# Data for manganese vacancies: density of states near the Fermi level, defect formation energy and maximum atomic spin moment

I used VASP with PBEsol to calculate the density of states near the Fermi level, defect formation energy and maximum atomic spin moment of 9 manganese vacancies. The table collects the results.

| crystal | crystal structure | defect | DOS within 0.4 eV of the Fermi level (states/eV per atom) | defect formation energy (eV) | max. spin moment of an atom (μB) |
|---|---|---|---|---|---|
| MnAlFeAu | F-43m | Mn vacancy, cell of 31 atoms | 0.7 | 0.9 | 3.11 |
| MnSe2 | Pa-3 | Mn vacancy, cell of 23 atoms | 0.7 | 1.1 | 1.41 |
| MnNi2Si | Heusler | Mn vacancy, cell of 31 atoms | 0.7 | 0.4 | 3.23 |
| V2MnFe | P4/mmm | Mn vacancy, cell of 31 atoms | 0.9 | 2.1 | 0.71 |
| BaMn2As2 | I4/mmm | Mn vacancy, cell of 24 atoms | 0.5 | 1.2 | 3.11 |
| ZrMn2 | cubic Laves | Mn vacancy, cell of 23 atoms | 1.3 | 2.5 | 0.75 |
| MnO2 | P4_2/mnm | Mn vacancy, cell of 23 atoms | 0.5 | 2.0 | 2.25 |
| Mn2Fe2Co | I4mm | Mn vacancy (next to 4 Co and 4 Fe), cell of 24 atoms | 1.2 | 2.2 | 2.38 |
| MnFe3 | P4/mmm | Mn vacancy, cell of 31 atoms | 1.3 | 2.3 | 1.99 |

In most pairs of crystals, the one with the larger maximum atomic spin moment has the lower defect formation energy. The tendency does not hold for the Mn vacancy in Mn2Fe2Co and the Mn vacancy in MnSe2. The maximum atomic spin moment of the Mn vacancy in Mn2Fe2Co is larger (2.38 μB against 1.41 μB), but its defect formation energy (2.2 eV) is higher than that of the Mn vacancy in MnSe2 (1.1 eV). The maximum atomic spin moment of the Mn vacancy in MnNi2Si, 3.23 μB, is the largest in the table, and that of the Mn vacancy in V2MnFe, 0.71 μB, is the smallest.

For the neutral defects listed, the energies are relative to the pure elements, with which atoms are exchanged.